The density and mean nearest-neighbour distance given below for 18 crystals of three elements come from calculations with SevenNet-0+D3(BJ) in SevenNet.

```
crystal   structure  density (g/cm³)  mean nearest-neighbour distance (Å)
SnSiO4       P6_3mc            2.570                                 1.67
ZrSn2S6        C2/m            4.343                                 2.57
Ga2SeS       P6_3mc            4.484                                 2.41
ZrSi2O6        C222            2.573                                 1.66
W2Se3S        P-3m1            9.060                                 2.50
ZnBe3Te4      P-43m            5.404                                 2.45
AlInO3     P6_3/mmc            5.697                                 1.95
Si5GeN8          Pm            3.586                                 1.74
AlGaO3           R3            5.212                                 1.89
KClO4         F-43m            2.192                                 1.74
ZrSiO4         Imm2            2.104                                 1.72
GaInSe2         R3m            5.215                                 2.57
CsSbF6          R-3            4.188                                 2.07
Al2InN3          Pm            4.828                                 1.94
BiAsF10        P4/m            4.143                                 1.90
In2BiAs       P-4m2            6.413                                 2.74
MgGeAs2       I-42d            4.186                                 2.48
Cd4TeSe3       P3m1            5.608                                 2.67
```

Across the table, the density ranges from 2.104 g/cm³ for ZrSiO4 to 9.060 g/cm³ for W2Se3S. On the whole, crystals with a larger mean nearest-neighbour distance also tend to have a higher density, although the trend is not without exceptions. ZrSn2S6 and AlInO3 go against this tendency: with a mean nearest-neighbour distance of 2.57 Å, ZrSn2S6 exceeds AlInO3 (1.95 Å) in this respect, yet its density, 4.343 g/cm³, is lower than that of AlInO3, 5.697 g/cm³. A similar mean nearest-neighbour distance, 2.50 Å for W2Se3S and 2.48 Å for MgGeAs2, does not mean a similar density here: the values are 9.060 g/cm³ and 4.186 g/cm³. For the 4 crystals that contain silicon, the mean density comes to 2.708 g/cm³, and for the rest it comes to 5.069 g/cm³.